Band gap, effective electron mass and formation energy calculated for crystals of space group C2/m that contain oxygen

Calculated values of the band gap, effective electron mass and formation energy for 20 crystals of space group C2/m that contain oxygen are summarized below. The calculations used PBEsol as implemented in VASP. Unlike the other columns, the mean atomic mass is fixed by the formula and was not calculated. It should be kept in mind that these calculations do not establish whether every crystal listed can be made. Some exist only on paper.

| crystal | band gap (eV) | electron mass (mₑ) | mean atomic mass (u) | formation energy (eV/atom) |
|---|---|---|---|---|
| YScSi2O7 | 4.6 | 1.9 | 27.5 | −3.31 |
| Ba2LaSbO6 | 4.0 | 0.6 | 63.1 | −2.72 |
| La2AlGaO6 | 3.9 | 0.7 | 47.1 | −3.13 |
| Al4SnO8 | 3.5 | 0.4 | 27.3 | −2.79 |
| Zr3Hf2O10 | 3.4 | 0.8 | 52.7 | −3.56 |
| Si3SnO8 | 3.3 | 0.4 | 27.6 | −2.47 |
| Al3InO6 | 3.3 | 0.3 | 29.2 | −2.65 |
| LaCO | 2.9 | 1.5 | 55.6 | −1.93 |
| La2YAg3O6 | 2.9 | 0.7 | 65.5 | −2.27 |
| LaAgW2O8 | 2.8 | 1.4 | 61.9 | −2.31 |
| Mg4ZrGeO8 | 2.7 | 0.4 | 27.8 | −2.71 |
| Zn2Al2GaInO8 | 2.5 | 0.3 | 35.5 | −2.20 |
| LiZr2SbO6 | 2.3 | 0.8 | 40.7 | −2.64 |
| Ga4GeO8 | 2.3 | 0.3 | 36.9 | −1.93 |
| YAl2Cu3O6 | 2.0 | 0.7 | 35.8 | −2.18 |
| Na7LiO4 | 1.3 | 0.3 | 19.3 | −1.21 |
| Zn4SiSnO8 | 1.3 | 0.2 | 38.3 | −1.79 |
| In4SiO8 | 1.2 | 0.2 | 47.3 | −1.76 |
| In4GeO8 | 1.0 | 0.2 | 50.8 | −1.59 |
| In2CoAg3O6 | 0.4 | 0.4 | 59.0 | −0.99 |

A larger band gap is mostly accompanied by a lower formation energy in this set, though not in every case. An example that departs from the trend is LaCO. Its band gap of 2.9 eV lies above the 2.3 eV of LiZr2SbO6, yet its formation energy is higher: −1.93 eV/atom against −2.64 eV/atom.